### Mean nearest-neighbour distance, density and formation energy of crystals that contain lead

This table lists the mean nearest-neighbour distance, density and formation energy of 14 crystals that contain lead. The values were calculated with PBEsol in SIESTA. The mean atomic mass depends only on the chemical formula. It is therefore not a calculated property.

```
crystal             mean nearest-neighbour distance (Å)  density (g/cm³)  mean atomic mass (u)  formation energy (eV/atom)
ZnCuPb2O6 (R3)                                   2.0601             8.72                    64                       −0.89
Ga2PbH2 (P-3m1)                                  1.8857             7.60                    70                        0.14
CdPb2TeSe2 (Immm)                                2.9719             7.97                   135                       −0.47
CaPb3F8 (Pm-3m)                                  2.4427             6.94                    68                       −2.88
SrAl2PbO6 (P4/mmm)                               2.0464             6.80                    44                       −2.40
Cr6GaPb (Pm-3)                                   2.2115             9.35                    74                        0.34
SnPb4Te4S (C2/m)                                 3.0773             7.80                   149                       −0.42
AlPb (C2/m)                                      2.9854             8.01                   117                        0.21
SnPbTeSe (P4/mmm)                                3.1210             7.20                   133                       −0.41
SrZrRuPbO6 (Pmmm)                                2.1478             7.44                    58                       −2.37
Si4Ge6SnPb (P1)                                  2.4464             4.96                    73                        0.10
TlPb3 (Fm-3m)                                    3.4093            11.24                   206                        0.02
TaPb2BiO6 (I4/m)                                 2.1502             9.97                    90                       −1.83
HfTiPb2O6 (Pmm2)                                 2.0524             9.20                    74                       −2.66
```

The mean nearest-neighbour distance ranges from 1.8857 Å for Ga2PbH2 to 3.4093 Å for TlPb3. In most cases, a larger mean nearest-neighbour distance goes with a higher mean atomic mass. Comparing CaPb3F8 and HfTiPb2O6 shows an exception. The mean nearest-neighbour distance is larger for CaPb3F8 (2.4427 Å) than for HfTiPb2O6 (2.0524 Å). The mean atomic mass, however, is lower for CaPb3F8 (68 u) than for HfTiPb2O6 (74 u).